Table of band gap and volume per atom for crystals of space group P4/nmm

The band gap and volume per atom shown here for 11 crystals of space group P4/nmm are calculated values. GPAW 26.7.0 was used, with r2SCAN as the method.

```
crystal	band gap (eV)	volume per atom (Å³)
NbSiC	0.00	11.872
YAlN2	0.79	11.983
TiWSi4	0.00	13.766
CuAg	0.00	14.480
HfVSi	0.00	15.956
PbHCl	2.04	19.250
Mg4SiGe	0.43	21.396
NaMgSb	1.50	27.367
Pb2SeS	0.59	28.003
CsLiCl2	5.94	28.431
CsNaTe	2.59	40.710
```

Pb2SeS and CsLiCl2 have nearly the same volume per atom (28.003 Å³ and 28.431 Å³) but clearly different band gap values (0.59 eV and 5.94 eV). When the crystals are compared by volume per atom, those with the larger values are mostly found to have a larger band gap too. This does not hold for every pair. HfVSi has a larger volume per atom than YAlN2 (15.956 Å³ against 11.983 Å³), but a smaller band gap (0.00 eV against 0.79 eV). Averaged over the 4 crystals that contain silicon, the band gap is 0.11 eV. For the remaining crystals, the average is 1.92 eV.